We calculated the net spin moment per atom and density of states near the Fermi level of 6 crystals that contain oxygen with RPBE+U, using VASP 6.6.1, and collect the values below. All crystals entered the calculations in structures previously relaxed with PBEsol. The mean atomic mass is not a result of the calculations. It follows directly from the formula.

| crystal | structure | net moment per atom (μB) | mean atomic mass (u) | DOS within 0.2 eV of the Fermi level (states/eV per atom) |
|---|---|---|---|---|
| Ba2FeHgO4 | P4/mmm | 0.5 | 74 | 0.1 |
| Ba2MnHgO4 | P4/mmm | 0.4 | 74 | 0.1 |
| Ba2CoHgO4 | P4/mmm | 0.4 | 75 | 0.2 |
| CrSnO3 | R3c | 0.0 | 44 | 0.4 |
| HfVO4 | I-4m2 | 0.2 | 49 | 0.6 |
| TiBO3 | R-3c | 0.2 | 21 | 0.6 |

Crystals with a higher density of states near the Fermi level mostly have a smaller net spin moment per atom. HfVO4 and CrSnO3 go against this tendency. HfVO4 has the higher density of states near the Fermi level (0.6 states/eV per atom against 0.4 states/eV per atom), yet its net spin moment per atom, 0.2 μB, is larger than that of CrSnO3, 0.0 μB. Among the 3 crystals that contain mercury, the net spin moment per atom averages 0.4 μB. Outside this group the average is 0.1 μB. The net spin moment per atom is largest for Ba2FeHgO4 at 0.5 μB and smallest for CrSnO3 at 0.0 μB.